For 13 crystals that contain cadmium, the Young's modulus and volume per atom given below were computed with the unnamed plane-wave code at the rVV10 level.

```json
[
  {"crystal": "CdI2 (R-3m)", "Young's modulus (GPa)": 23.20, "volume per atom (Å³)": 36.5},
  {"crystal": "CdI2 (P3m1)", "Young's modulus (GPa)": 23.08, "volume per atom (Å³)": 36.5},
  {"crystal": "Cd2AsPSe6 (R3)", "Young's modulus (GPa)": 38.16, "volume per atom (Å³)": 26.0},
  {"crystal": "CdGe2Cl6 (P-3m1)", "Young's modulus (GPa)": 27.21, "volume per atom (Å³)": 25.7},
  {"crystal": "Al2Cd2Se5 (P-3m1)", "Young's modulus (GPa)": 45.86, "volume per atom (Å³)": 25.5},
  {"crystal": "CdCl2 (R-3m)", "Young's modulus (GPa)": 28.83, "volume per atom (Å³)": 25.3},
  {"crystal": "CdCoSe2 (P-4m2)", "Young's modulus (GPa)": 27.84, "volume per atom (Å³)": 24.3},
  {"crystal": "Cd2SeS (P4/mmm)", "Young's modulus (GPa)": 80.33, "volume per atom (Å³)": 22.6},
  {"crystal": "CdNiCl4 (C2/m)", "Young's modulus (GPa)": 35.24, "volume per atom (Å³)": 22.5},
  {"crystal": "SrCdPF (P4/nmm)", "Young's modulus (GPa)": 71.51, "volume per atom (Å³)": 20.6},
  {"crystal": "CaCdPF (P4/nmm)", "Young's modulus (GPa)": 63.78, "volume per atom (Å³)": 18.8},
  {"crystal": "ZnCdC2N4 (P-3m1)", "Young's modulus (GPa)": 62.44, "volume per atom (Å³)": 12.3},
  {"crystal": "ZnCdC2N4 (R-3m)", "Young's modulus (GPa)": 60.36, "volume per atom (Å³)": 12.3}
]
```

The Young's modulus ranges from 23.08 GPa for CdI2 (P3m1) to 80.33 GPa for Cd2SeS. A higher Young's modulus is, for the most part, accompanied by a smaller volume per atom. This tendency is not without exceptions. Although Cd2SeS has the higher Young's modulus (80.33 GPa against 60.36 GPa for ZnCdC2N4 (R-3m)), its volume per atom of 22.6 Å³ is larger than that of ZnCdC2N4 (R-3m), 12.3 Å³. A comparable exception arises for Cd2AsPSe6 and CdCoSe2. The higher Young's modulus belongs to Cd2AsPSe6 (38.16 GPa, compared with 27.84 GPa for CdCoSe2), but the volume per atom of Cd2AsPSe6, 26.0 Å³, is larger than that of CdCoSe2, 24.3 Å³.